# The Young's modulus, elastic constant C11 and elastic constant C33 of crystals that contain bismuth

The table lists the Young's modulus, elastic constant C11 and elastic constant C33 of 9 crystals that contain bismuth. All values were calculated with SevenNet-0 in SevenNet.

\begin{tabular}{lrrr}
\hline
crystal & Young's modulus (GPa) & C11 (GPa) & C33 (GPa) \\
\hline
SrCaBi (I4/mmm) & 25 & 33.23 & 53.29 \\
NaBiTeSe (R3m) & 33 & 51.44 & 39.63 \\
SrVBi2 (I4/mmm) & 42 & 61.83 & 60.38 \\
Mn2BiSb (P-6m2) & 67 & 76.23 & 94.87 \\
KBiO2 (R-3m) & 79 & 112.83 & 93.81 \\
MgBi2O6 (P-42\_1m) & 115 & 135.94 & 206.48 \\
Ti3Nb3Bi2 (R32) & 76 & 150.49 & 146.65 \\
CoRuBi2O6 (P4/mmm) & 49 & 204.94 & 313.94 \\
TiAl2BiO6 (R3) & 177 & 279.29 & 214.84 \\
\hline
\end{tabular}

Crystals with a higher elastic constant C33 mostly have a higher elastic constant C11 as well. This is a tendency, not a strict rule. One exception is SrCaBi against NaBiTeSe. SrCaBi has the higher elastic constant C33 (53.29 GPa against 39.63 GPa). Yet its elastic constant C11 is lower: 33.23 GPa against 51.44 GPa. TiAl2BiO6 has the highest elastic constant C11 here, 279.29 GPa. SrCaBi has the lowest, 33.23 GPa.